FLEUR calculations with PBEsol give the density of states near the Fermi level and Fermi velocity of the 7 crystals that contain gold listed here. The calculations use structures previously relaxed with r2SCAN. Mean atomic masses are taken from the formulas rather than computed.

| crystal | mean atomic mass (u) | DOS within 0.2 eV of the Fermi level (states/eV per atom) | mean Fermi velocity (×10⁵ m/s) |
|---|---|---|---|
| AgAu2 (CdI2 type) | 167.3 | 0.3 | 12.76 |
| InCuAu2 (P4/mmm) | 143.1 | 0.3 | 11.70 |
| InAu3 (Pmm2) | 176.4 | 0.3 | 11.47 |
| Zn2AuGe (F-43m) | 100.1 | 0.5 | 9.66 |
| LiAuSn2 (P-3m1) | 110.3 | 0.4 | 9.61 |
| AgAu2Sn (P-6m2) | 155.1 | 0.5 | 7.51 |
| LaAu (Cmcm) | 167.9 | 0.7 | 4.35 |

Crystals with a higher Fermi velocity mostly have a lower density of states near the Fermi level. The trend does not hold for Zn2AuGe and LiAuSn2: with a higher Fermi velocity (9.66 ×10⁵ m/s against 9.61 ×10⁵ m/s), Zn2AuGe has a higher density of states near the Fermi level (0.5 states/eV per atom against 0.4 states/eV per atom).